# Minimum direct gaps for crystals of space group Cm

Calculations with LDA in Quantum ESPRESSO 7.5 gave the minimum direct gaps shown here. The set covers 11 crystals of space group Cm. Before these calculations, the geometries were relaxed with PBEsol. The mean atomic mass was not computed in these runs. It is set by the composition.

| crystal | minimum direct gap (eV) | mean atomic mass (u) |
|---|---|---|
| Sn4Se3S5 | 0.340 | 73 |
| NaLiAs2Se4 | 0.567 | 62 |
| AlGa2SbP2 | 0.819 | 58 |
| AlGa6InN8 | 1.537 | 42 |
| YAs3O8 | 1.814 | 37 |
| Al2InBN4 | 1.833 | 29 |
| NbVO5 | 1.895 | 32 |
| AlGa5N6 | 2.280 | 38 |
| Al3InN4 | 2.307 | 31 |
| In2SiGeO7 | 2.444 | 40 |
| AlGaO3 | 3.268 | 29 |

A larger minimum direct gap usually goes with a lower mean atomic mass in this table. Not all pairs follow the trend. In2SiGeO7 has a larger minimum direct gap than Al2InBN4 (2.444 eV vs. 1.833 eV). Its mean atomic mass is higher, though: 40 u vs. 29 u. Top of the range in minimum direct gap: AlGaO3, 3.268 eV. Bottom: Sn4Se3S5, 0.340 eV.